The table below lists the band gaps of 19 crystals that contain barium, calculated with PBEsol in VASP 6.6.1. These values refer to structures relaxed beforehand with r2SCAN. For clarity, the mean atomic mass is derived from the formula and is not a calculated result. Whether each of these crystals can be synthesised is not something these calculations reveal, and some of them exist only on paper.

\begin{tabular}{lrr}
\hline
crystal & band gap (eV) & mean atomic mass (u) \\
\hline
Ba2HfPbO6 (P4/mmm) & 0.469 & 75.63 \\
Ba3Zr2O7 (I4/mmm) & 3.134 & 58.87 \\
BaTiTe3 (P6\_3/mmc) & 0.000 & 113.60 \\
Ba3GaPO7 (P6\_3mc) & 3.293 & 52.06 \\
BaSrHfSnO6 (Pmmm) & 3.432 & 61.81 \\
BaZrO3 (I4/mcm) & 3.141 & 55.31 \\
Ba3Nb2O8 (R-3m) & 4.498 & 55.83 \\
Ba2TiPbO6 (Amm2) & 0.699 & 62.57 \\
Ba3Zr2Te7 (I4/mmm) & 0.000 & 123.97 \\
Ba3AlPO7 (P6\_3mc) & 3.373 & 48.49 \\
Ba2SrTi3O9 (Cmmm) & 1.754 & 43.32 \\
Ba2SrSn4PbO12 (I4/mmm) & 1.037 & 61.82 \\
Ba2LaSbO6 (R-3) & 4.087 & 63.13 \\
Ba2YCu3O8 (P4/mmm) & 0.000 & 48.73 \\
Ba2LaSbO6 (Fm-3m) & 4.071 & 63.13 \\
BaZrO3 (cubic perovskite) & 3.127 & 55.31 \\
Ba2TiSnO6 (Pmm2) & 2.019 & 53.72 \\
Ba2LaSbO6 (C2/m) & 4.059 & 63.13 \\
Ba3HfPb2O9 (P4/mmm) & 0.000 & 76.59 \\
\hline
\end{tabular}

In this set of crystals, the band gap and the mean atomic mass do not appear to be related in any clear way. A mean band gap of 4.072 eV is found for the 3 crystals that contain lanthanum, compared with 1.873 eV for the remainder.